Calculated electron affinity and band gap of single layers

Calculations with r2SCAN in the unnamed plane-wave code gave the electron affinity and band gap of 13 single layers, which are listed here.

```
crystal       electron affinity (eV)  band gap (eV)
ZrSnS4                          6.27          0.669
ZrTi2Se6                        5.38          0.183
Ga2In2Te2SeS                    4.09          1.671
PbI2                            3.76          2.938
GaIn3Te2SeS                     4.17          1.748
Pb3Bi5SbTe12                    4.28          1.264
HfS2                            5.04          1.692
InSe                            4.26          1.952
ZnI2                            3.04          3.308
HfSe3                           4.78          0.812
BaIF                            2.27          4.885
SrIF                            1.83          5.250
MoSe2                           4.04          1.523
```

At 6.27 eV, the electron affinity of ZrSnS4 is the largest in the set. That of SrIF, 1.83 eV, is the smallest. As a rule, though with exceptions, the crystals with a larger electron affinity have a smaller band gap. The tendency does not hold for InSe and MoSe2. The electron affinity of InSe is larger, 4.26 eV against 4.04 eV, but its band gap, 1.952 eV, is larger than that of MoSe2, 1.523 eV. One more deviation occurs between HfS2 and Pb3Bi5SbTe12. Despite the larger electron affinity of HfS2 (5.04 eV, compared with 4.28 eV for Pb3Bi5SbTe12), its band gap is larger: 1.692 eV against 1.264 eV. Averaged over the 4 crystals that contain iodine, the electron affinity is 2.73 eV, against 4.70 eV for the rest.